The table lists the formation energy, volume per atom and density of states near the Fermi level of 10 crystals of space group P3m1, calculated with optB88-vdW in SIESTA 5.4.2. The mean atomic mass was obtained from the formula and is not an output of the runs.

```
crystal    formation energy (eV/atom)  volume per atom (Å³)  mean atomic mass (u)  DOS within 0.2 eV of the Fermi level (states/eV per atom)
SiC                            0.4890                11.678                 20.05                                                       0.17
Si4GeC3                        0.0342                13.981                 27.63                                                       0.21
Sn3Te2Se4                     -0.2594                29.376                103.02                                                       0.34
Pt3Te2Se4                     -0.2862                23.383                128.48                                                       0.32
Ga2CO                         -0.5596                13.002                 41.86                                                       0.14
Ti2NiCN2                      -1.0833                10.208                 32.41                                                       0.52
CdGe2SnO5                     -1.1394                14.872                 50.71                                                       0.11
Hf2Te2SeS                     -1.2681                27.199                120.54                                                       0.14
Hf2TeS3                       -1.6074                24.672                 96.79                                                       0.18
Zr2TeS3                       -1.6338                25.120                 67.70                                                       0.19
```

Compared pair by pair, the crystal whose volume per atom is larger usually has the higher mean atomic mass too. Sn3Te2Se4 and Pt3Te2Se4 run counter to this tendency. The volume per atom of Sn3Te2Se4 (29.376 Å³) exceeds that of Pt3Te2Se4 (23.383 Å³), whereas the mean atomic mass of Sn3Te2Se4 (103.02 u) is lower than that of Pt3Te2Se4 (128.48 u). Averaged over the 5 crystals that contain tellurium, the volume per atom is 25.950 Å³. For the rest it is 12.748 Å³. The volume per atom is largest for Sn3Te2Se4, at 29.376 Å³, and smallest for Ti2NiCN2, at 10.208 Å³.